Below are 10 crystals that contain antimony with their elastic constant C44, volume per atom and longitudinal speed of sound. The values were calculated with MACE-MPA-0, using MACE.

```
crystal             C44 (GPa)  volume per atom (Å³)  longitudinal speed of sound (km/s)
In2Ni3Sb (P6/mmm)       38.16                17.521                                4.39
GaB3Sb4 (P-43m)         45.87                20.812                                4.86
Y3ScNi4Sb4 (P-43m)      52.88                20.982                                5.06
Ga2BSbAs2 (I-4m2)       35.10                21.576                                4.27
Zr6ZnSb2 (P-62m)        67.96                21.761                                4.80
Zn3Sb2P4 (P-43m)         4.82                23.942                                3.80
Ga8Sb3As3P2 (P3m1)      26.06                25.260                                4.40
Ga2InSb3 (R3)           21.13                31.770                                3.78
ZnSnSb2 (I-42d)         23.35                32.189                                3.46
In2CdGeSb4 (I-42m)      22.20                34.395                                3.42
```

- Zr6ZnSb2 has the highest elastic constant C44 in the table (67.96 GPa). The lowest elastic constant C44 belongs to Zn3Sb2P4 (4.82 GPa).
- On the whole, the elastic constant C44 is higher where the longitudinal speed of sound is higher.
- Compare Zn3Sb2P4 with ZnSnSb2: longitudinal speed of sound 3.80 km/s against 3.46 km/s, elastic constant C44 4.82 GPa against 23.35 GPa. The longitudinal speed of sound of Zn3Sb2P4 is higher, and still its elastic constant C44 is lower.